**Selected point defects in crystals that contain silicon and their calculated distance to the site's neighbours and change in volume per atom**

For 8 point defects in crystals that contain silicon, the distance to the site's neighbours and change in volume per atom given here were obtained from calculations with PBEsol, performed in GPAW.

| crystal | crystal structure | defect | mean distance to neighbours (Å) | change in volume (%) |
|---|---|---|---|---|
| Si2GeSn | Pmm2 | 6.25% B, +1.5% biaxial strain in the (001) plane | 2.1441 | −1.38 |
| Si3Ge2Sn | P3m1 | 25% As | 2.4605 | 0.78 |
| SiGe3 | P3m1 | 12.5% P | 2.4308 | 0.18 |
| HfPdSi | Pnma | 12.5% Zr | 3.0318 | 0.20 |
| Si7Ge5 | P3m1 | 20% Al | 2.5029 | 0.53 |
| ZrHfSi2O8 | I-4m2 | In-doped, cell of 36 atoms | 1.9447 | 3.89 |
| BeSiP2 | R3m | 14.3% B | 2.0236 | −3.10 |
| Si3C | R-3m | B-doped, cell of 32 atoms | 2.0281 | 1.78 |

The largest distance to the site's neighbours in the table belongs to HfPdSi with 12.5% Zr, with 3.0318 Å. The smallest distance to the site's neighbours is that of In-doped ZrHfSi2O8, with 1.9447 Å. No evident connection between the change in volume per atom and the distance to the site's neighbours can be discerned in these data.